## Selenium vacancies: computed maximum shift of a host atom and gap between filled and empty levels

For 11 selenium vacancies, the maximum shift of a host atom and gap between filled and empty levels were obtained from PBE+D3(BJ) calculations carried out in the unnamed code, and the results are compiled below.

```
crystal     crystal structure                                                                              defect  max. shift of a host atom (Å)  gap between filled and empty levels (eV)
Mo4TeSe7                 P3m1                                          Se vacancy (site 3 of 7), cell of 47 atoms                            0.0                                      0.03
MoSe2                P6_3/mmc                                                        Se vacancy, cell of 23 atoms                            0.1                                      0.23
WMo3Se8                 P-6m2                                          Se vacancy (site 4 of 4), cell of 47 atoms                            0.1                                      0.26
WMoSe2S2                 P3m1                                          Se vacancy (site 2 of 4), cell of 35 atoms                            0.1                                      0.34
Mo2TeSe3                 P3m1                                          Se vacancy (site 2 of 3), cell of 23 atoms                            0.1                                      0.16
W2Se3S                   P3m1                                          Se vacancy (site 1 of 3), cell of 23 atoms                            0.1                                      0.58
WSe2                 P6_3/mmc                                                        Se vacancy, cell of 23 atoms                            0.1                                      0.53
Ga2In2Se3S               P3m1  Se vacancy (site 2 of 3), +1% biaxial strain in the (0001) plane, cell of 31 atoms                            0.1                                      0.15
Se                     P3_221                                                        Se vacancy, cell of 26 atoms                            0.3                                      0.00
HfSeS                    P3m1              Se vacancy, +1.5% biaxial strain in the (0001) plane, cell of 26 atoms                            0.3                                      0.00
Sb2SeSI2               P2_1/m                                                        Se vacancy, cell of 23 atoms                            0.5                                      1.29
```

The maximum shift of a host atom and the gap between filled and empty levels of the listed crystals do not appear to be correlated in any clear way.